### Calculated mean nearest-neighbour distance and formation energy of crystals that contain cadmium

The following table holds calculated mean nearest-neighbour distance and formation energy for 18 crystals that contain cadmium. The calculations used PET-MAD-S 1.6+D3(BJ) and were run in UPET.

| crystal | structure | mean nearest-neighbour distance (Å) | formation energy (eV/atom) |
|---|---|---|---|
| CdSiN2 | R3m | 1.83 | -0.296 |
| CdZnS2 | P3m1 | 2.37 | -0.924 |
| Zn2Cd2TeS3 | Pmm2 | 2.44 | -0.809 |
| CdCu2SnSe4 | I-42m | 2.46 | -0.434 |
| Mg3CdSeS3 | P3m1 | 2.46 | -1.446 |
| MgCdSeS | R3m | 2.49 | -1.181 |
| Cd4HgS5 | Imm2 | 2.53 | -0.736 |
| ZnIn4CdSe8 | C2 | 2.54 | -0.727 |
| CdHgS2 | P3m1 | 2.54 | -0.562 |
| Cd7Se2S5 | R3m | 2.55 | -0.816 |
| MgCd7Te2Se2S4 | Pm | 2.57 | -0.812 |
| In2CdSe4 | Aem2 | 2.58 | -0.715 |
| MgCdSe2 | P3m1 | 2.58 | -1.104 |
| Cd4Pb2TeS5 | P3m1 | 2.63 | -0.652 |
| CdHgCl4 | C2/m | 2.65 | -1.115 |
| ZnCdTe2 | Pmn2_1 | 2.68 | -0.539 |
| Cd4HgTe4Se | Imm2 | 2.75 | -0.493 |
| Cd4Te3Se | R3m | 2.75 | -0.580 |

No tendency connects the mean nearest-neighbour distance with the formation energy among these crystals. For CdCu2SnSe4 and MgCdSeS, the mean nearest-neighbour distance is almost the same (2.46 Å and 2.49 Å), while the formation energy is -0.434 eV/atom for the first and -1.181 eV/atom for the second.